In this exercise we look at 14 point defects in crystals that contain aluminium. Their distance to the site's neighbours, substitution energy and change in volume per atom were calculated with PET-MAD-S 1.6, using UPET 0.3.1, and are listed in the table.

| crystal | crystal structure | defect | mean distance to neighbours (Å) | substitution energy (eV) | change in volume (%) |
|---|---|---|---|---|---|
| AlInSbN | R3m | S-doped, cell of 28 atoms | 2.4936 | −2.19 | −2.07 |
| AlRu | P4/mmm | Au-doped, +3% biaxial strain in the (001) plane, cell of 32 atoms | 2.8248 | −0.44 | 0.74 |
| Al7AgPt5Ru2 | Cm | Si-doped, cell of 45 atoms | 2.8258 | 0.07 | −0.47 |
| Al6Re | Cmcm | Zn-doped, cell of 28 atoms | 2.7917 | 0.21 | −0.25 |
| NbAl10W | P312 | Ta-doped, cell of 48 atoms | 2.8060 | 0.24 | −0.05 |
| GaAlSb2 | R3m | Cd-doped, cell of 28 atoms | 2.7749 | 0.45 | 1.09 |
| Al3GaBiSb3 | Pmm2 | Sn-doped, cell of 32 atoms | 2.8434 | 0.55 | 1.19 |
| Al3Ga2 | C2/m | Sn-doped, cell of 40 atoms | 2.9623 | 0.61 | 1.64 |
| TaAl5CuW | P4/mmm | Ag-doped, cell of 32 atoms | 2.7927 | 0.86 | 1.36 |
| AlGaSbP | I2_12_12_1 | Sn-doped, cell of 32 atoms | 2.6681 | 0.89 | 1.49 |
| Al3GaAsP3 | Pmm2 | Cd-doped, cell of 32 atoms | 2.5167 | 1.19 | 1.50 |
| Al5Mo | R-3c | Sn-doped, cell of 36 atoms | 2.8455 | 1.42 | 1.60 |
| Ga3AlN4 | P-43m | Mg-doped, cell of 32 atoms | 2.0460 | 2.74 | 1.57 |
| NaLiAl2O4 | Pc | Zn-doped, cell of 32 atoms | 2.0807 | 3.38 | 0.47 |

In most cases, a crystal with a larger change in volume per atom also has a higher substitution energy. Compare Sn-doped Al3Ga2 with Zn-doped NaLiAl2O4. The change in volume per atom of Sn-doped Al3Ga2 is larger (1.64 % against 0.47 %), while its substitution energy is lower (0.61 eV against 3.38 eV). Averaged over the 6 crystals that contain gallium, the change in volume per atom is 1.41 %, compared with 0.17 % for the rest. All defects here are neutral. Their energies refer to atoms exchanged with the pure elements.